Here are 14 crystals that contain tellurium. The columns show shear modulus, maximum zone-centre phonon frequency without LO shift, volume per atom and minimum direct gap. These are calculated values. The method is PBE, and the program is VASP 6.6.1.

| crystal | structure | shear modulus (GPa) | max. phonon at Γ, no LO shift (cm⁻¹) | volume per atom (Å³) | minimum direct gap (eV) |
|---|---|---|---|---|---|
| MgTe | zinc blende | 12.5 | 230 | 34.45 | 2.321 |
| Ba2MgTeO6 | Fm-3m | 70.5 | 683 | 13.83 | 1.824 |
| SrMgTe4 | P2_1/c | 11.6 | 208 | 34.99 | 1.450 |
| MgZnCd2Te4 | I-4 | 14.8 | 245 | 34.00 | 1.098 |
| TeSe5 | C2 | 7.5 | 223 | 29.77 | 0.917 |
| Zn4CdTe4S | Imm2 | 21.4 | 283 | 28.69 | 0.882 |
| RuTeSe | Pmn2_1 | 72.0 | 246 | 21.04 | 0.837 |
| Cd2TeS | P-4m2 | 14.5 | 218 | 30.89 | 0.452 |
| Cd5Te2SeS2 | I-4m2 | 15.0 | 247 | 30.64 | 0.399 |
| Zn4HgTeSe4 | Imm2 | 22.5 | 213 | 26.10 | 0.366 |
| Cd4Te2SeS | Pm | 13.8 | 242 | 31.96 | 0.332 |
| Zn3TeSeS | P3m1 | 26.2 | 293 | 24.32 | 0.331 |
| ZnCd3HgTe5 | R3m | 14.2 | 171 | 35.00 | 0.194 |
| Cd2TeSe | P3m1 | 13.5 | 164 | 32.99 | 0.172 |

There is an inverse trend here. Where the maximum zone-centre phonon frequency without LO shift is higher, the volume per atom is mostly smaller. MgZnCd2Te4 and Zn4HgTeSe4 break this trend. MgZnCd2Te4 has the higher maximum zone-centre phonon frequency without LO shift of the two, 245 cm⁻¹ against 213 cm⁻¹. Yet its volume per atom is larger: 34.00 Å³ against 26.10 Å³. Consider the crystals that contain magnesium. There are 4 of them. On average their maximum zone-centre phonon frequency without LO shift is 342 cm⁻¹, against 230 cm⁻¹ for the others. The maximum zone-centre phonon frequency without LO shift of RuTeSe is 246 cm⁻¹. The maximum zone-centre phonon frequency without LO shift of Cd5Te2SeS2 is 247 cm⁻¹, nearly the same. The volume per atom is 21.04 Å³ for RuTeSe and 30.64 Å³ for Cd5Te2SeS2.

With PBE, calculated volumes are usually slightly above measured ones. The densities are therefore slightly too low.